### Calculated mean nearest-neighbour distance and density for crystals of space group Pmm2 that contain bismuth

Calculations with PET-OMAD-S in UPET 0.3.1 gave the mean nearest-neighbour distance and density of 7 crystals of space group Pmm2 that contain bismuth shown in the table. The mean atomic mass is not a calculated result. It follows from the chemical formula.

| crystal | mean nearest-neighbour distance (Å) | mean atomic mass (u) | density (g/cm³) |
|---|---|---|---|
| B4BiAsP2 | 2.0324 | 48.6 | 5.846 |
| Na2BiSbSeS3 | 2.7690 | 69.0 | 4.969 |
| AlGaBiAs | 2.5545 | 95.2 | 5.843 |
| TaNb3BiAsP2 | 2.5758 | 100.7 | 9.443 |
| Cd3BiP | 2.7150 | 115.4 | 7.084 |
| TaNb3Bi2P2 | 2.6385 | 117.4 | 10.252 |
| HfTiCuBi3 | 2.8880 | 152.8 | 11.522 |

The largest value of density belongs to HfTiCuBi3 (11.522 g/cm³), the smallest to Na2BiSbSeS3 (4.969 g/cm³). A higher mean atomic mass mostly goes with a higher density. Na2BiSbSeS3 and B4BiAsP2 do not follow this tendency. The mean atomic mass of Na2BiSbSeS3 is higher (69.0 u vs. 48.6 u), yet its density is lower than that of B4BiAsP2 (4.969 g/cm³ vs. 5.846 g/cm³). The lower density of Na2BiSbSeS3 relative to B4BiAsP2, despite heavier atoms, follows from its larger volume per atom (23.1 Å³ against 13.8 Å³). For Cd3BiP and TaNb3Bi2P2, mean atomic mass is nearly the same, 115.4 u and 117.4 u. Density, at 7.084 g/cm³ and 10.252 g/cm³, is clearly different.